## Formation energy, Poisson's ratio, bulk modulus and shear modulus in crystals of four elements

Below are formation energy, Poisson's ratio, bulk modulus and shear modulus for 12 crystals of four elements. The values come from SevenNet-l3i5+D3(BJ) calculations run in SevenNet.

| crystal | structure | formation energy (eV/atom) | Poisson's ratio | bulk modulus (GPa) | shear modulus (GPa) |
|---|---|---|---|---|---|
| AgCNO | P2_1/m | -0.26 | 0.3002 | 19 | 9 |
| Bi4Te2Se3S | Pm | -0.33 | 0.2904 | 27 | 13 |
| In6Te3Se2S | Cm | -0.38 | 0.2862 | 21 | 11 |
| GaInSeS | Pm | -0.58 | 0.3291 | 33 | 13 |
| MgCd2HgSe4 | Cm | -0.61 | 0.3820 | 48 | 12 |
| Mg4SiGe3N8 | P1 | -0.88 | 0.2713 | 159 | 86 |
| LiGaSeS | I2_12_12_1 | -1.02 | 0.3166 | 43 | 18 |
| Bi3SbBr4O4 | I4mm | -1.30 | 0.2539 | 37 | 22 |
| Si2GeSnO8 | Cmm2 | -2.15 | 0.2498 | 232 | 139 |
| Li4TaNb3O12 | R3 | -2.57 | 0.3025 | 112 | 51 |
| Mg2TiGeO6 | R3 | -2.60 | 0.2928 | 175 | 84 |
| GdY3Sc4O12 | Pm | -3.63 | 0.3002 | 165 | 76 |

The table shows a tendency: a higher formation energy goes mostly with a lower bulk modulus. The tendency does not always hold. For MgCd2HgSe4, the formation energy is higher than for Bi3SbBr4O4 (-0.61 eV/atom against -1.30 eV/atom), and still its bulk modulus is higher (48 GPa against 37 GPa).